For 8 point defects in crystals that contain tellurium, we calculated the defect formation energy and outward shift of the neighbours with PBE+D3(BJ), using VASP, and the results are collected in the table below.

| crystal | crystal structure | defect | defect formation energy (eV) | mean outward shift of neighbours (Å) |
|---|---|---|---|---|
| Sb4Te5Se | Pm | Se-on-Sb antisite (site 2 of 4), cell of 30 atoms | 1.05 | 0.052 |
| MnBi2Te2Se2 | R-3m | Mn-on-Te antisite, cell of 28 atoms | 2.11 | -0.354 |
| BiSb3Te6 | R3m | Bi-on-Sb antisite (site 1 of 3), cell of 30 atoms | -0.25 | 0.055 |
| Sn2TeS3 | P3m1 | S-on-Sn antisite (next to 6 S), cell of 24 atoms | 2.83 | -0.028 |
| Sb2Te2Se | R3m | Sb-on-Te antisite (3-fold site), cell of 35 atoms | 0.51 | -0.144 |
| Al4TeSeS2 | P3m1 | Al vacancy (site 2 of 4), cell of 31 atoms | 2.92 | 0.042 |
| TaMoTe2S2 | P-6m2 | S vacancy, cell of 23 atoms | 3.40 | 0.183 |
| NiPtTe2 | R3m | Te-on-Pt antisite, cell of 28 atoms | 1.00 | 0.173 |

Across these crystals, knowing the defect formation energy says little about the outward shift of the neighbours. For the 3 crystals that contain sulfur, the mean defect formation energy comes to 3.05 eV, against 0.88 eV for all others.